Volume per atom, minimum direct gap and density of crystals that contain iodine

The table lists volume per atom, minimum direct gap and density for 10 crystals that contain iodine, calculated with GFN1-xTB in tblite 0.8.0. Mean atomic masses come from the chemical formulas, not from the calculations.

| crystal | structure | mean atomic mass (u) | volume per atom (Å³) | minimum direct gap (eV) | density (g/cm³) |
|---|---|---|---|---|---|
| Ag5I4F | I4/mmm | 106.59 | 28.067 | 1.7 | 6.307 |
| Cu2HgI4 | P-42m | 119.33 | 34.030 | 2.7 | 5.823 |
| AgI | zinc blende | 117.39 | 35.967 | 2.7 | 5.420 |
| Ag2HgI4 | P-42m | 131.99 | 38.442 | 3.2 | 5.702 |
| Cu2IBr | Pmc2_1 | 83.47 | 27.165 | 2.4 | 5.103 |
| CuAgHgI4 | P222 | 125.66 | 36.300 | 2.9 | 5.748 |
| AgI | CsCl type | 117.39 | 27.016 | 1.7 | 7.215 |
| LiAg3I4 | C2/m | 104.77 | 28.104 | 1.9 | 6.190 |
| Cu2ICl | Pmc2_1 | 72.36 | 25.083 | 2.1 | 4.790 |
| AgI | wurtzite | 117.39 | 35.981 | 2.7 | 5.417 |

Cu2IBr and AgI (CsCl type) have nearly the same volume per atom (27.165 Å³ and 27.016 Å³) but clearly different minimum direct gaps (2.4 eV and 1.7 eV). Crystals with a larger volume per atom tend to have a larger minimum direct gap.

The tendency fails for Ag5I4F compared with Cu2ICl. Its volume per atom is larger (28.067 Å³ against 25.083 Å³), but its minimum direct gap is smaller (1.7 eV against 2.1 eV). LiAg3I4 is another exception: its volume per atom is larger than that of Cu2IBr (28.104 Å³ against 27.165 Å³), yet its minimum direct gap, 1.9 eV, is smaller than the 2.4 eV of Cu2IBr. If the table is split, the 3 crystals that contain mercury come to a mean minimum direct gap of 2.9 eV, the rest to 2.2 eV.